**Films with (11-20) faces compared by surface energy, density of states near the Fermi level and work function**

Each row gives the calculated surface energy, density of states near the Fermi level and work function of one of 12 films with (11-20) faces (r2SCAN, the unnamed code).

```json
[
  {"crystal": "MoN(11-20)", "crystal structure": "WC type", "film": "10.0 Å", "surface energy (J/m²)": 2.044, "DOS within 0.2 eV of the Fermi level (states/eV per atom)": 0.46, "work function (eV)": 4.31},
  {"crystal": "ScGa3C3(11-20)", "crystal structure": "P-6m2", "film": "3.4 Å", "surface energy (J/m²)": 0.565, "DOS within 0.2 eV of the Fermi level (states/eV per atom)": 0.45, "work function (eV)": 3.87},
  {"crystal": "HfMoN2(11-20)", "crystal structure": "P-6m2", "film": "7.4 Å", "surface energy (J/m²)": 1.664, "DOS within 0.2 eV of the Fermi level (states/eV per atom)": 0.65, "work function (eV)": 3.97},
  {"crystal": "Ti6NO2(11-20)", "crystal structure": "P-31m", "film": "5.1 Å", "surface energy (J/m²)": 2.719, "DOS within 0.2 eV of the Fermi level (states/eV per atom)": 1.23, "work function (eV)": 3.44},
  {"crystal": "RuMo(11-20)", "crystal structure": "WC type", "film": "6.8 Å", "surface energy (J/m²)": 2.810, "DOS within 0.2 eV of the Fermi level (states/eV per atom)": 1.12, "work function (eV)": 4.13},
  {"crystal": "Zr2TaSiC4(11-20)", "crystal structure": "P3m1", "film": "8.5 Å", "surface energy (J/m²)": 1.557, "DOS within 0.2 eV of the Fermi level (states/eV per atom)": 0.26, "work function (eV)": 3.19},
  {"crystal": "NbVC2(11-20)", "crystal structure": "P-6m2", "film": "8.8 Å", "surface energy (J/m²)": 2.509, "DOS within 0.2 eV of the Fermi level (states/eV per atom)": 0.53, "work function (eV)": 3.64},
  {"crystal": "ZrHfNbN3(11-20)", "crystal structure": "P3m1", "film": "7.9 Å", "surface energy (J/m²)": 2.646, "DOS within 0.2 eV of the Fermi level (states/eV per atom)": 0.46, "work function (eV)": 3.24},
  {"crystal": "TiNbC(11-20)", "crystal structure": "P3m1", "film": "4.6 Å", "surface energy (J/m²)": 2.873, "DOS within 0.2 eV of the Fermi level (states/eV per atom)": 0.66, "work function (eV)": 3.44},
  {"crystal": "AlCu(11-20)", "crystal structure": "R-3m", "film": "4.1 Å", "surface energy (J/m²)": 1.432, "DOS within 0.2 eV of the Fermi level (states/eV per atom)": 0.59, "work function (eV)": 4.63},
  {"crystal": "ScIn3C3(11-20)", "crystal structure": "P-6m2", "film": "7.6 Å", "surface energy (J/m²)": -0.188, "DOS within 0.2 eV of the Fermi level (states/eV per atom)": 0.34, "work function (eV)": 3.75},
  {"crystal": "Ti2GaC(11-20)", "crystal structure": "P6_3/mmc", "film": "6.1 Å", "surface energy (J/m²)": 2.454, "DOS within 0.2 eV of the Fermi level (states/eV per atom)": 0.68, "work function (eV)": 3.14}
]
```

Of all entries, Ti6NO2(11-20) has the highest density of states near the Fermi level, at 1.23 states/eV per atom, while Zr2TaSiC4(11-20) has the lowest, at 0.26 states/eV per atom. Where the density of states near the Fermi level is higher, the surface energy tends to be higher too. Compare HfMoN2(11-20) and ZrHfNbN3(11-20): the density of states near the Fermi level is 0.65 states/eV per atom against 0.46 states/eV per atom, so higher for HfMoN2(11-20), but the surface energy of HfMoN2(11-20), 1.664 J/m², is lower than the 2.646 J/m² of ZrHfNbN3(11-20).